Densities of states near the Fermi level of crystals that contain zirconium

For 18 crystals that contain zirconium we calculated the densities of states near the Fermi level with PBE, using GPAW, and the results are collected in the following table. The calculations start from structures that had already been relaxed with PBEsol. The column with the mean atomic mass needs no calculation, since the formula fixes it. It is worth keeping in mind that such calculations cannot tell us whether each of these crystals can be made, and a few exist only on paper.

```
crystal            mean atomic mass (u)  DOS within 0.2 eV of the Fermi level (states/eV per atom)
Zr2WGe6 (C222)                    89.12                                                      0.269
ZrBe5 (P6/mmm)                    22.71                                                      0.252
LuZrHf2 (P-6m2)                  155.79                                                      0.865
Zr3O (P6_322)                     72.42                                                      0.696
Zr2TiTaSi4 (Pmm2)                 65.45                                                      0.570
ZrTaSiGe (Pmm2)                   93.22                                                      0.429
ZrGe2 (Cmcm)                      78.83                                                      0.250
ZrHfN2 (P-6m2)                    74.43                                                      0.260
ZrHf2C3 (I4/mmm)                  80.71                                                      0.137
Zr4C3N (Pm-3m)                    51.87                                                      0.197
ZrHfNb2Si4 (Pmmm)                 70.98                                                      0.498
Zr6ZnNi (Pm-3)                    83.93                                                      1.289
Zr2V3Ni (R-3m)                    65.66                                                      1.139
ScZrPt4 (F-43m)                  152.75                                                      0.691
Sc2ZrAs2S2 (Pmmm)                 56.44                                                      0.394
ZrNbN2 (P3m1)                     53.04                                                      0.710
CeZrNi4 (F-43m)                   77.69                                                      1.485
ZrTi2N3 (P-3m1)                   38.16                                                      0.362
```

The density of states near the Fermi level spans from 0.137 states/eV per atom for ZrHf2C3 to 1.485 states/eV per atom for CeZrNi4. In this table the density of states near the Fermi level and the mean atomic mass are not related in any clear way. The density of states near the Fermi level is almost identical for Zr3O and ScZrPt4, 0.696 states/eV per atom against 0.691 states/eV per atom, yet their mean atomic masses differ clearly, 72.42 u against 152.75 u. Taking only the 3 crystals that contain nickel, we get a mean density of states near the Fermi level of 1.304 states/eV per atom. The other crystals give 0.439 states/eV per atom.